**Calculated elastic constant C12 and volume per atom of crystals of space group R-3m**

This entry covers 15 crystals of space group R-3m. Their elastic constant C12 and volume per atom were calculated with MACE-MPA-0, using MACE. Unlike the other columns, the mean atomic mass follows directly from the formula.

\begin{tabular}{lrrr}
\hline
crystal & mean atomic mass (u) & C12 (GPa) & volume per atom (Å³) \\
\hline
Al2Au3Pd3 & 120.5 & 139.99 & 16.8 \\
InCd2Ag4Pd & 109.7 & 66.47 & 18.9 \\
Sn5Te2Se3 & 108.6 & 25.31 & 29.6 \\
Ta2Co3Ag & 107.8 & 170.86 & 13.9 \\
CoAg3 & 95.6 & 88.84 & 16.4 \\
Hf3Cr2N5 & 70.9 & 177.32 & 10.3 \\
In2CO & 64.4 & 101.16 & 14.1 \\
Zr2HfNb2O10 & 47.1 & 169.80 & 11.0 \\
Zr4Ti2NbN7 & 46.5 & 169.89 & 11.3 \\
Ga4C3 & 45.0 & 127.16 & 12.4 \\
Mg2GaIn3O8 & 42.2 & 93.68 & 12.6 \\
NbGeO4 & 38.3 & 140.21 & 10.6 \\
Al3Co & 35.0 & 75.13 & 14.2 \\
BaMgC2O6 & 28.2 & 64.55 & 12.8 \\
Sc3AlN4 & 27.2 & 123.55 & 10.7 \\
\hline
\end{tabular}

The elastic constant C12 is highest for Hf3Cr2N5, with 177.32 GPa. It is lowest for Sn5Te2Se3, with 25.31 GPa. In this table, the elastic constant C12 tends to be lower where the volume per atom is larger. Compare Ta2Co3Ag with Sc3AlN4. The volume per atom of Ta2Co3Ag is larger, at 13.9 Å³ versus 10.7 Å³. Its elastic constant C12, at 170.86 GPa versus 123.55 GPa, is higher all the same. One more exception comes from Al2Au3Pd3 and BaMgC2O6. Although the volume per atom of Al2Au3Pd3 is larger at 16.8 Å³, compared with 12.8 Å³ for BaMgC2O6, the elastic constant C12 of Al2Au3Pd3 is higher at 139.99 GPa, compared with 64.55 GPa for BaMgC2O6. Split the table into the 3 crystals that contain niobium and the rest. The mean elastic constant C12 is 159.97 GPa for the first group and 104.50 GPa for the second. Ta2Co3Ag and In2CO have nearly the same volume per atom, at 13.9 Å³ and 14.1 Å³. Their elastic constant C12 differs clearly, at 170.86 GPa and 101.16 GPa.

These results do not settle whether each crystal can be made. Some are purely theoretical.